Crystals of space group P23: band gaps

For this part of the report, 6 crystals of space group P23 were calculated with r2SCAN in GPAW, and their band gaps are given in the table. The column with the mean atomic mass was added from the formulas and was not an output of the calculations.

| crystal | band gap (eV) | mean atomic mass (u) |
|---|---|---|
| Au6AsPO8 | 0.000 | 88 |
| Ag6SbAsO8 | 0.000 | 61 |
| Au6SbAsO8 | 0.000 | 94 |
| Ag6AsPO8 | 0.279 | 55 |
| Na6SbAsO8 | 3.333 | 29 |
| Na6AsPO8 | 4.158 | 23 |

I found that a larger band gap usually went together with a lower mean atomic mass.